# Mean nearest-neighbour distance, ionisation energy, minimum direct gap and electron affinity of films with (100) faces

We run PBEsol calculations in VASP 6.6.1 on 12 films with (100) faces and collect their mean nearest-neighbour distance, ionisation energy, minimum direct gap and electron affinity in the table below.

| crystal | crystal structure | film | mean nearest-neighbour distance (Å) | ionisation energy (eV) | minimum direct gap (eV) | electron affinity (eV) |
|---|---|---|---|---|---|---|
| HfO2(100) | Pca2_1 | 10.5 Å | 2.01 | 3.9 | 2.22 | 1.7 |
| Sc2AlN3(100) | C2/m | 9.2 Å | 2.04 | 4.1 | 1.12 | 3.3 |
| MgAs2O6(100) | P4_2/mnm | 6.7 Å | 1.80 | 8.3 | 2.14 | 6.2 |
| TiO2(100) | rutile | 9.2 Å | 1.85 | 7.7 | 2.40 | 5.3 |
| LiSnSb(100) | Cmc2_1 | 8.5 Å | 2.85 | 4.3 | 0.63 | 3.9 |
| Mg4ZnO5(100) | – | 13 Å, Mg at the surface | 2.00 | 4.3 | 0.19 | 4.1 |
| SiO2(100) | P4_12_12 | 10.1 Å | 1.58 | 7.0 | 2.30 | 4.7 |
| MgCdSe2(100) | Pmn2_1 | 8.5 Å | 2.54 | 6.0 | 2.00 | 4.0 |
| Ga3As2P(100) | Pmn2_1 | 4.0 Å | 2.35 | 5.3 | 1.77 | 3.7 |
| Zn4CdSe5(100) | I-4m2 | 4.0 Å | 2.39 | 5.6 | 2.13 | 3.5 |
| K2S3(100) | Cmc2_1 | 3.6 Å | 2.44 | 4.8 | 1.95 | 2.9 |
| HfSnO4(100) | Cmmm | 6.8 Å | 2.00 | 7.7 | 1.81 | 6.0 |

Of all these crystals, HfO2(100) shows the lowest ionisation energy at 3.9 eV, while MgAs2O6(100) reaches 8.3 eV, the highest ionisation energy here. If we compare any two crystals, the one with the larger electron affinity most often has the higher ionisation energy as well. Compare Mg4ZnO5(100) with Zn4CdSe5(100). With 4.1 eV against 3.5 eV, Mg4ZnO5(100) has the larger electron affinity, yet its ionisation energy of 4.3 eV comes out lower than the 5.6 eV we find for Zn4CdSe5(100). The 6 crystals that contain oxygen have a mean ionisation energy of 6.5 eV, and the others have one of 5.0 eV.